Crystals that contain zirconium compared by maximum atomic spin moment and degree of spin polarisation near the Fermi level

Calculations with PBE in FLEUR MaX-R8.1 supplied the maximum atomic spin moment and degree of spin polarisation near the Fermi level shown for the 7 crystals that contain zirconium in this table. These results say nothing about whether each crystal can be made, and some of the structures exist only on paper.

```
crystal	structure	max. spin moment of an atom (μB)	degree of spin polarisation (%)
ZrCrN2	P-6m2	2.0	33.8
ZrHf2CrC4	C2/m	1.8	49.3
ZrTiCrN3	P3m1	2.1	4.1
ZrTi2Cr2N5	R3m	2.2	20.9
Ba2ZrRuO6	Fm-3m	1.2	98.3
Sr2ZrRuO6	I4/m	1.3	98.9
Zr2CrCN2	P-3m1	2.3	30.9
```

As a rule, though with exceptions, a crystal whose maximum atomic spin moment is larger has a lower degree of spin polarisation near the Fermi level. Compare Zr2CrCN2 with ZrTiCrN3. The former has the larger maximum atomic spin moment, 2.3 μB against 2.1 μB, but its degree of spin polarisation near the Fermi level is higher, 30.9 % against 4.1 %. At 98.9 %, the degree of spin polarisation near the Fermi level of Sr2ZrRuO6 is the highest listed, whereas that of ZrTiCrN3, at 4.1 %, is the lowest. Averaged over the 4 crystals that contain nitrogen, the degree of spin polarisation near the Fermi level is 22.4 %, against 82.2 % for the rest.